Here are 6 crystals of space group R3 that contain nitrogen. For each I give the density and volume per atom as I calculated them at the PBEsol level with SIESTA 5.4.2.

```
crystal   density (g/cm³)  volume per atom (Å³)
Hf3Ge3N8              7.7                  13.3
Hf3Si3N8              7.5                  11.6
Ge3Sn3N8              6.2                  13.0
Zr3Ge3N8              5.7                  12.6
Zr3Si3N8              4.8                  11.7
Al5BN6                3.3                   9.7
```

There is a loose tendency for crystals with a higher density to have a larger volume per atom too. Compare Hf3Si3N8 with Zr3Ge3N8. The density of Hf3Si3N8 is 7.5 g/cm³, that of Zr3Ge3N8 5.7 g/cm³, but the volume per atom of Hf3Si3N8, 11.6 Å³, is smaller than that of Zr3Ge3N8, 12.6 Å³.

The density follows from the mean atomic mass over the volume per atom, times 1.6605 to go from u per Å³ to g/cm³. If I take only the 3 crystals that contain germanium, the volume per atom averages 13.0 Å³. The others average 11.0 Å³. Hf3Ge3N8 comes out on top in volume per atom at 13.3 Å³, while Al5BN6 sits at the bottom with 9.7 Å³.